Band gaps of crystals of three elements

Calculations with PBE0@PBE in GPAW 26.7.0 gave the band gaps of 13 crystals of three elements. The table below shows the results. All structures were first relaxed with PBE+D3(BJ). The values were then calculated on these structures. The mean atomic mass is not a calculated result. It follows from the chemical formula.

```
crystal	structure	band gap (eV)	mean atomic mass (u)
MoTeSe	P3m1	1.4	100.8
Zr2HfSe6	P-31m	1.6	92.8
Mo2TeS3	Cm	1.7	69.3
Sn4Se5S3	P3m1	2.0	80.5
SbAsS3	Pmn2_1	2.1	58.6
SbAs7S12	Pm	2.2	51.5
MgSn3O4	Amm2	2.2	55.6
Sn2SeS3	P2_1/m	2.2	68.8
Al2TeSe	R3m	2.2	65.1
ZrHfS4	C2/m	2.3	66.3
ZrHf2S6	R-3	2.4	71.2
Mg3ZnO4	P4mm	2.5	25.3
NaHS	Pbcm	5.0	18.7
```

The smallest band gap is found for MoTeSe, with 1.4 eV. The largest is found for NaHS, with 5.0 eV. The table shows a tendency. The larger the band gap, the lower the mean atomic mass, in most cases. The tendency does not hold for ZrHf2S6 and SbAsS3. The band gap of ZrHf2S6 is larger: 2.4 eV against 2.1 eV. But its mean atomic mass is higher: 71.2 u against 58.6 u.